Band gap, mean nearest-neighbour distance and density of crystals of space group I-42d: calculated values

For 12 crystals of space group I-42d, the band gap, mean nearest-neighbour distance and density were calculated with SCAN, using VASP 6.6.1, and are listed below. The mean atomic mass requires no calculation. It is fixed by the formula.

```
crystal,band gap (eV),mean nearest-neighbour distance (Å),density (g/cm³),mean atomic mass (u)
MgSiN2,4.03,1.8321,3.2,20.1
MgSiP2,1.62,2.3194,2.3,28.6
ZnGeP2,1.42,2.3413,4.2,50.0
CdGeP2,1.14,2.3937,4.6,61.7
MgSiAs2,1.49,2.4200,3.6,50.6
CdSiAs2,1.02,2.4320,5.1,72.6
SiGe2Sn,0.58,2.4681,4.9,73.0
TlCuSe2,0.00,2.4762,7.0,106.5
CdGeAs2,0.00,2.4955,5.5,83.7
MgHgSe2,1.11,2.5884,5.8,95.7
GaAgTe2,0.47,2.6698,6.0,108.2
ZnSnSb2,0.00,2.6755,5.7,106.9
```

Replacing one element by the next one down its group gives the series MgSiN2 4.03 eV, MgSiP2 1.62 eV, MgSiAs2 1.49 eV. The band gap decreases at each step. Ordering the crystals by mean atomic mass shows that the band gap is generally smaller where the mean atomic mass is higher.

The tendency does not hold for MgHgSe2 compared with SiGe2Sn. Although the mean atomic mass of MgHgSe2 is higher, at 95.7 u against 73.0 u, its band gap of 1.11 eV is larger than the 0.58 eV of SiGe2Sn. The mean band gap is 2.06 eV among the 4 crystals that contain magnesium and 0.58 eV among the others.